The table lists maximum shift of a host atom and gap between filled and empty levels for 13 oxygen vacancies in crystals that contain oxygen, calculated with r2SCAN+D3(BJ) in the unnamed plane-wave code.

```json
[
  {"crystal": "Zn2CdO3", "crystal structure": "P3m1", "defect": "O vacancy (site 5 of 6), cell of 47 atoms", "max. shift of a host atom (Å)": 0.34, "gap between filled and empty levels (eV)": 0.078},
  {"crystal": "Cu2O", "crystal structure": "Pn-3m", "defect": "O vacancy, cell of 23 atoms", "max. shift of a host atom (Å)": 0.33, "gap between filled and empty levels (eV)": 1.174},
  {"crystal": "Ti3GeO8", "crystal structure": "C2/m", "defect": "O vacancy (site 1 of 3), cell of 47 atoms", "max. shift of a host atom (Å)": 0.32, "gap between filled and empty levels (eV)": 1.269},
  {"crystal": "SnPbO3", "crystal structure": "Cmcm", "defect": "O vacancy (site 2 of 2), cell of 29 atoms", "max. shift of a host atom (Å)": 0.29, "gap between filled and empty levels (eV)": 1.524},
  {"crystal": "Cu2SO4", "crystal structure": "Fddd", "defect": "O vacancy, cell of 27 atoms", "max. shift of a host atom (Å)": 0.28, "gap between filled and empty levels (eV)": 1.410},
  {"crystal": "Ba2TiSnO6", "crystal structure": "Fm-3m", "defect": "O vacancy, cell of 29 atoms", "max. shift of a host atom (Å)": 0.25, "gap between filled and empty levels (eV)": 2.045},
  {"crystal": "GeO2", "crystal structure": "P4_2/mnm", "defect": "O vacancy, cell of 47 atoms", "max. shift of a host atom (Å)": 0.15, "gap between filled and empty levels (eV)": 2.344},
  {"crystal": "AlGaO3", "crystal structure": "C2/m", "defect": "O vacancy (next to 1 Al and 3 Ga), cell of 29 atoms", "max. shift of a host atom (Å)": 0.15, "gap between filled and empty levels (eV)": 3.226},
  {"crystal": "Mg2Al3GaO8", "crystal structure": "R-3m", "defect": "O vacancy (next to 3 Al and 1 Mg), cell of 27 atoms", "max. shift of a host atom (Å)": 0.15, "gap between filled and empty levels (eV)": 2.772},
  {"crystal": "La5YO9", "crystal structure": "Cm", "defect": "O vacancy (site 4 of 9), cell of 44 atoms", "max. shift of a host atom (Å)": 0.13, "gap between filled and empty levels (eV)": 0.697},
  {"crystal": "LiTaO3", "crystal structure": "R3c", "defect": "O vacancy, cell of 39 atoms", "max. shift of a host atom (Å)": 0.11, "gap between filled and empty levels (eV)": 0.872},
  {"crystal": "Y2O3", "crystal structure": "Ia-3", "defect": "O vacancy, cell of 39 atoms", "max. shift of a host atom (Å)": 0.08, "gap between filled and empty levels (eV)": 1.322},
  {"crystal": "SrSc2O4", "crystal structure": "Cmcm", "defect": "O vacancy (next to 4 Sc), cell of 41 atoms", "max. shift of a host atom (Å)": 0.06, "gap between filled and empty levels (eV)": 0.603}
]
```

The O vacancy in AlGaO3 has the largest gap between filled and empty levels (3.226 eV), the O vacancy in Zn2CdO3 the smallest (0.078 eV). Across these entries the gap between filled and empty levels and the maximum shift of a host atom vary without a clear pattern between them.